In this example we look at 13 antimony-doped crystals. For each of them the table gives the distance to the site's neighbours, change in volume per atom and density of states near the Fermi level, all calculated with PBEsol using the unnamed code.

| crystal | crystal structure | defect | mean distance to neighbours (Å) | change in volume (%) | DOS within 0.4 eV of the Fermi level (states/eV per atom) |
|---|---|---|---|---|---|
| Y2Sc2Si3 | P-6m2 | Sb-doped, cell of 28 atoms | 3.09 | 3.070 | 0.6 |
| Ti3WSi2Ge2 | Pm | Sb-doped, cell of 32 atoms | 2.87 | 1.925 | 0.6 |
| Ti5Si3 | P6_3/mcm | Sb-doped, cell of 48 atoms | 2.79 | 1.206 | 0.7 |
| Pt2SiGe | Pm | Sb-doped, cell of 32 atoms | 2.77 | 1.759 | 0.3 |
| WSiGe | I4mm | Sb-doped, cell of 27 atoms | 2.73 | 2.016 | 0.2 |
| Ti6SiGe2 | P-62m | Sb-doped, cell of 54 atoms | 2.67 | 1.113 | 0.7 |
| Ge11Pb | P3m1 | Sb-doped, cell of 48 atoms | 2.64 | -0.081 | 0.2 |
| MoP | WC type | Sb-doped, cell of 36 atoms | 2.60 | 2.656 | 0.4 |
| HfNi2Si2 | I4/mmm | Sb-doped, cell of 25 atoms | 2.44 | 3.259 | 0.5 |
| Si7Ge2SnC6 | Pm | Sb-doped, cell of 32 atoms | 2.23 | 2.137 | 0.2 |
| Ta2NbN3 | P3 | Sb-doped, cell of 36 atoms | 2.20 | 1.141 | 0.1 |
| RuO2 | Pa-3 | Sb-doped, cell of 24 atoms | 2.04 | 2.532 | 0.6 |
| BaRuO3 | P6_3/mmc | Sb-doped, cell of 30 atoms | 2.00 | 2.575 | 0.6 |

The distance to the site's neighbours and the change in volume per atom do not seem to follow each other in any clear way for the crystals listed. It can also help to split the table into groups. The 6 crystals that contain germanium have a mean change in volume per atom of 1.478 %, while the rest have a mean of 2.348 %. Sb-doped Ge11Pb and Sb-doped MoP are close in distance to the site's neighbours, at 2.64 Å and 2.60 Å, but they differ clearly in change in volume per atom, which is -0.081 % for Sb-doped Ge11Pb and 2.656 % for Sb-doped MoP. If we sort the table by change in volume per atom, Sb-doped HfNi2Si2 comes out on top with 3.259 %, and Sb-doped Ge11Pb sits at the bottom with -0.081 %.